### Table of maximum gap near the Fermi level and maximum atomic spin moment for point defects in crystals that contain magnesium

For 9 point defects in crystals that contain magnesium, the table gives the maximum gap near the Fermi level and maximum atomic spin moment as calculated with r2SCAN in VASP 6.6.1. Structures were not relaxed with the method used here but earlier, with PBEsol.

\begin{tabular}{lrrrr}
\hline
crystal & crystal structure & defect & max. gap near the Fermi level (eV) & max. spin moment of an atom (μB) \\
\hline
MgSe & zinc blende & Fe-doped, cell of 54 atoms & 1.60 & 3.44 \\
MgZnCd2S4 & P3m1 & Fe-doped, cell of 32 atoms & 1.21 & 3.44 \\
Mg3NiF8 & P2/m & H interstitial, cell of 25 atoms & 1.56 & 1.44 \\
Mg2SnO4 & spinel & V-doped, cell of 28 atoms & 3.06 & 0.86 \\
CaMgC2O6 & R-3 & C vacancy, cell of 39 atoms & 3.00 & 0.57 \\
Mg2GeSnO6 & R3 & Ge vacancy, cell of 39 atoms & 2.44 & 0.55 \\
MgZn3O4 & Amm2 & Zn vacancy (site 1 of 2), cell of 31 atoms & 1.64 & 0.34 \\
MgZnO2 & P3m1 & Zn vacancy, cell of 35 atoms & 2.43 & 0.27 \\
Mg2TiGeO6 & R3 & In-doped, cell of 40 atoms & 3.54 & 0.11 \\
\hline
\end{tabular}

Of all the crystals listed, In-doped Mg2TiGeO6 has the largest maximum gap near the Fermi level (3.54 eV) and Fe-doped MgZnCd2S4 the smallest (1.21 eV). On the whole, the maximum atomic spin moment is smaller where the maximum gap near the Fermi level is larger. Against this tendency, V-doped Mg2SnO4 has a larger maximum gap near the Fermi level than the Zn vacancy in MgZn3O4 (3.06 eV against 1.64 eV) and still a larger maximum atomic spin moment (0.86 μB against 0.34 μB). Grouping the crystals helps here: the 6 that contain oxygen have a mean maximum gap near the Fermi level of 2.69 eV, the rest a mean of 1.46 eV.